### Point defects in crystals that contain sodium: maximum atomic spin moment and gap between filled and empty levels

We report here the maximum atomic spin moment and gap between filled and empty levels of 6 point defects in crystals that contain sodium, as calculated at the LDA level in CP2K. Prior to these calculations, all structures were relaxed with PBE.

| crystal | crystal structure | defect | max. spin moment of an atom (μB) | gap between filled and empty levels (eV) |
|---|---|---|---|---|
| NaAlO2 | R-3m | Cd-doped, +1.2% biaxial strain in the (0001) plane, cell of 28 atoms | 0.1 | 0.00 |
| Na2FeO4 | Cmcm | 25% Mg | 1.8 | 0.00 |
| NaFeO2 | C2/m | Cd-doped, cell of 32 atoms | 4.0 | 0.00 |
| NaBiS2 | R-3m | S-on-Bi antisite, cell of 28 atoms | 0.4 | 0.06 |
| NaH | I4/mmm | H interstitial, +1% biaxial strain in the (001) plane, cell of 33 atoms | 0.2 | 0.12 |
| NaBiBr2F2 | P4mm | Br-on-Na antisite, +2% biaxial strain in the (001) plane, cell of 24 atoms | 1.0 | 0.29 |

Averaged over the 3 crystals that contain oxygen, the gap between filled and empty levels is 0.00 eV. For the other crystals the mean is 0.16 eV. Within this set, the maximum atomic spin moment does not vary with the gap between filled and empty levels in any systematic way.